Calculations with PBE in VASP give the mean nearest-neighbour distance and work function of the 9 films that contain nickel shown in the table.

```
crystal,crystal structure,film,mean nearest-neighbour distance (Å),work function (eV)
ZrNi(001),Cmcm,8.1 Å,2.576,3.89
MgNi4HgSi2(110),–,"8 Å, Mg at the surface",2.415,4.15
Ni3Cu2Sn2(001),C2/m,14.5 Å,2.459,4.22
CoNi2(11-20),–,"8 Å, Co at the surface",2.385,4.35
CoNi2IrSi4(010),–,"12 Å, Co at the surface",2.300,4.39
MnFeNi2(110),P4/mmm,5.6 Å,2.470,4.42
Ni3S2(10-11),R32,4.1 Å,2.212,4.66
NiCu2(010),Immm,5.4 Å,2.508,4.76
NiCu(110),P4/mmm,14.2 Å,2.487,4.82
```

The work function and the mean nearest-neighbour distance show no clear relation in this table. Reading down the mean nearest-neighbour distance column, the largest value is that of ZrNi(001), 2.576 Å, and the smallest value is that of Ni3S2(10-11), 2.212 Å.